**Values of electron affinity, band gap and ionisation energy calculated for films with (010) faces that contain nitrogen**

For 11 films with (010) faces that contain nitrogen, the electron affinity, band gap and ionisation energy were calculated with LDA. The calculations were performed with SIESTA, and the results are collected in the table. The structures used here were obtained from a previous relaxation with PBEsol.

```json
[
  {"crystal": "Sr2ZrHfN4(010)", "crystal structure": "C2/m", "film": "8.3 Å", "electron affinity (eV)": 1.930, "band gap (eV)": 0.345, "ionisation energy (eV)": 2.275},
  {"crystal": "YScN2(010)", "crystal structure": "C2/m", "film": "6.6 Å", "electron affinity (eV)": 2.140, "band gap (eV)": 0.831, "ionisation energy (eV)": 2.971},
  {"crystal": "YScInN3(010)", "crystal structure": "Imm2", "film": "9.4 Å", "electron affinity (eV)": 2.849, "band gap (eV)": 1.145, "ionisation energy (eV)": 3.994},
  {"crystal": "AlBN2(010)", "crystal structure": "Cm", "film": "5.4 Å", "electron affinity (eV)": 3.156, "band gap (eV)": 2.191, "ionisation energy (eV)": 5.348},
  {"crystal": "ZnSiN2(010)", "crystal structure": "Pna2_1", "film": "15.6 Å", "electron affinity (eV)": 3.399, "band gap (eV)": 2.861, "ionisation energy (eV)": 6.260},
  {"crystal": "Ga3AlN4(010)", "crystal structure": "Cm", "film": "6.3 Å", "electron affinity (eV)": 4.003, "band gap (eV)": 2.147, "ionisation energy (eV)": 6.150},
  {"crystal": "AlGaInN3(010)", "crystal structure": "Cm", "film": "9.8 Å", "electron affinity (eV)": 4.201, "band gap (eV)": 1.347, "ionisation energy (eV)": 5.547},
  {"crystal": "AlBPN(010)", "crystal structure": "Cm", "film": "7.7 Å", "electron affinity (eV)": 4.271, "band gap (eV)": 0.335, "ionisation energy (eV)": 4.606},
  {"crystal": "SiGeN2O(010)", "crystal structure": "Cc", "film": "11.3 Å", "electron affinity (eV)": 4.369, "band gap (eV)": 2.434, "ionisation energy (eV)": 6.803},
  {"crystal": "Si2GeN4(010)", "crystal structure": "P2_1/m", "film": "5.9 Å", "electron affinity (eV)": 4.748, "band gap (eV)": 1.605, "ionisation energy (eV)": 6.353},
  {"crystal": "Ge2N2O(010)", "crystal structure": "Cmc2_1", "film": "11.6 Å", "electron affinity (eV)": 5.042, "band gap (eV)": 1.750, "ionisation energy (eV)": 6.792}
]
```

Where the electron affinity is larger, the ionisation energy is mostly higher too. An exception to this trend is AlBPN(010): its electron affinity is larger than that of ZnSiN2(010) (4.271 eV vs 3.399 eV), yet its ionisation energy is lower (4.606 eV vs 6.260 eV). A mean electron affinity of 4.720 eV is obtained for the 3 crystals that contain germanium, compared with 3.244 eV for the rest.